The table lists the density, elastic constant C44 and bulk modulus of 21 crystals that contain scandium, calculated with r2SCAN+D3(BJ) in the unnamed plane-wave code.

| crystal | density (g/cm³) | C44 (GPa) | bulk modulus (GPa) |
|---|---|---|---|
| ScN (rock salt) | 4.35 | 181.30 | 218 |
| YScAlN3 (P3m1) | 4.98 | 132.30 | 210 |
| YSc2AlN4 (I4/mmm) | 4.73 | 157.22 | 208 |
| Sc3In2N5 (I4/mmm) | 6.14 | 152.75 | 207 |
| ScInN2 (R-3m) | 6.57 | 97.44 | 205 |
| YSc2GaN4 (I4/mmm) | 5.39 | 139.08 | 201 |
| YSc2InN4 (I4/mmm) | 5.83 | 136.87 | 196 |
| ScGaIn2O6 (R3) | 6.32 | 74.94 | 193 |
| YScInN3 (P3m1) | 6.32 | 98.66 | 191 |
| Sc2Zr2O7 (Fd-3m) | 4.85 | 69.12 | 182 |
| Sc2ZnO4 (spinel) | 4.43 | 95.87 | 168 |
| Sc3ZnGaCdO8 (R3m) | 5.07 | 53.88 | 167 |
| ScGaAu2O4 (P-3m1) | 9.32 | 21.98 | 165 |
| ScGaN2 (P3m1) | 4.65 | 58.07 | 165 |
| ScInCu2O4 (P-3m1) | 5.58 | 18.61 | 148 |
| ScGaAu2S4 (P-3m1) | 6.30 | 6.93 | 78 |
| ScGaAu2Se4 (P-3m1) | 7.03 | 3.28 | 63 |
| ScSbTeSe2 (R3m) | 5.54 | 20.45 | 39 |
| ScSiS3 (P-31m) | 2.65 | 7.42 | 35 |
| ScSiSe3 (P-31m) | 4.24 | 8.53 | 31 |
| ScSiTe3 (P-31m) | 4.97 | 9.70 | 26 |

The elastic constant C44 ranges from 3.28 GPa for ScGaAu2Se4 to 181.30 GPa for ScN. Elastic constant C44 and bulk modulus tend to rise together: a higher elastic constant C44 mostly means a higher bulk modulus. ScSiTe3 and ScGaAu2Se4 run against the tendency. ScSiTe3 has the higher elastic constant C44, 9.70 GPa against 3.28 GPa, yet the lower bulk modulus, 26 GPa against 63 GPa. Sc3In2N5 is also an exception: its elastic constant C44 is higher than that of YScAlN3 (152.75 GPa against 132.30 GPa), yet its bulk modulus, 207 GPa, is lower than the 210 GPa of YScAlN3. Of the crystals, 9 contain nitrogen. Their mean elastic constant C44 is 128.19 GPa, against 32.56 GPa for the rest.